## Calculated estimated Vickers hardness, elastic constant C12, Poisson's ratio and elastic constant C11: crystals that contain antimony

What the table holds is the estimated Vickers hardness, elastic constant C12, Poisson's ratio and elastic constant C11 of 15 crystals that contain antimony, and every value comes from a PET-OMAD-S calculation run in UPET.

| crystal | structure | estimated Vickers hardness (GPa) | C12 (GPa) | Poisson's ratio | C11 (GPa) |
|---|---|---|---|---|---|
| Ga3SbAs2 | P3m1 | 5.15 | 33.1 | 0.249 | 106.76 |
| GaAlSb2 | P-4m2 | 4.19 | 17.9 | 0.256 | 90.02 |
| AlGa3SbP3 | R3m | 5.97 | 45.1 | 0.263 | 130.88 |
| Ga6SbAs2P3 | P3m1 | 5.38 | 47.0 | 0.271 | 114.83 |
| InAlSb2 | P-4m2 | 3.63 | 18.8 | 0.279 | 84.74 |
| Al5SbAs2P2 | R3m | 5.11 | 47.1 | 0.287 | 117.25 |
| In2SbAs | R3m | 3.31 | 28.5 | 0.290 | 77.47 |
| AlIn6Sb7 | R3m | 3.22 | 27.6 | 0.290 | 74.35 |
| Al6SbAs2P3 | P3m1 | 5.08 | 53.8 | 0.294 | 116.33 |
| Ga2In4Sb3P3 | P3m1 | 3.77 | 35.9 | 0.296 | 90.31 |
| In5Sb4P | R3m | 3.07 | 28.6 | 0.300 | 74.44 |
| In5Sb2As3 | I-4m2 | 3.23 | 23.3 | 0.303 | 79.88 |
| Ga2In2Sb3P | R3m | 3.17 | 30.7 | 0.306 | 74.04 |
| In4B2Sb3P3 | P3m1 | 4.23 | 43.5 | 0.312 | 101.48 |
| AlIn5Sb4P2 | P3m1 | 3.10 | 31.6 | 0.312 | 74.77 |

Now GaAlSb2 and In4B2Sb3P3 are almost equal in estimated Vickers hardness, 4.19 GPa and 4.23 GPa, yet their Poisson's ratio differs clearly, 0.256 against 0.312. There's a trend here: go to a higher estimated Vickers hardness and the Poisson's ratio tends to be lower. One exception is In4B2Sb3P3 against AlIn6Sb7: In4B2Sb3P3 has the higher estimated Vickers hardness (4.23 GPa against 3.22 GPa), yet its Poisson's ratio is higher, 0.312 against 0.290. Look also at Al6SbAs2P3 and InAlSb2. With 5.08 GPa against 3.63 GPa, Al6SbAs2P3 has the higher estimated Vickers hardness, but its Poisson's ratio of 0.294 is higher than the 0.279 of InAlSb2, so this pair breaks the tendency as well. On average, the 9 crystals that contain indium come to a Poisson's ratio of 0.299, while the remaining crystals average 0.270.

Calculations like these do not tell us whether every one of these crystals can actually be made, and some exist only on paper.